### Calculated minimum direct gap and ionisation energy of films with (100) faces

For 10 films with (100) faces, we calculated the minimum direct gap and ionisation energy with PBE0@PBE, using GPAW. The results are collected in the table below. Relaxation of the crystal structures had been carried out earlier, with PBE.

| crystal | crystal structure | film | minimum direct gap (eV) | ionisation energy (eV) |
|---|---|---|---|---|
| AlPO4(100) | I-4 | 10.2 Å | 6.42 | 10.15 |
| NbAlO4(100) | C2/m | 17.5 Å | 6.00 | 9.28 |
| ZrHfO4(100) | P2_1 | 15.3 Å | 6.09 | 8.81 |
| NaAuO2(100) | C2/m | 11.9 Å | 3.83 | 7.23 |
| AlGa4P5(100) | Imm2 | 3.9 Å | 3.40 | 6.52 |
| MgSiN2(100) | Pna2_1 | 10.6 Å | 4.26 | 6.10 |
| Al2BN3(100) | Cmc2_1 | 4.5 Å | 3.60 | 5.74 |
| Ba4In2Te2S5(100) | P4/mbm | 4.2 Å | 3.31 | 5.53 |
| Cs2Se3(100) | Cmc2_1 | 12.2 Å | 2.47 | 5.42 |
| SrZnPF(100) | P4/nmm | 4.0 Å | 2.81 | 5.39 |

In general, the ionisation energy is higher where the minimum direct gap is larger, with some exceptions. Compared with NbAlO4(100), ZrHfO4(100) has a larger minimum direct gap (6.09 eV versus 6.00 eV) but an ionisation energy that is lower (8.81 eV versus 9.28 eV), contrary to the general tendency.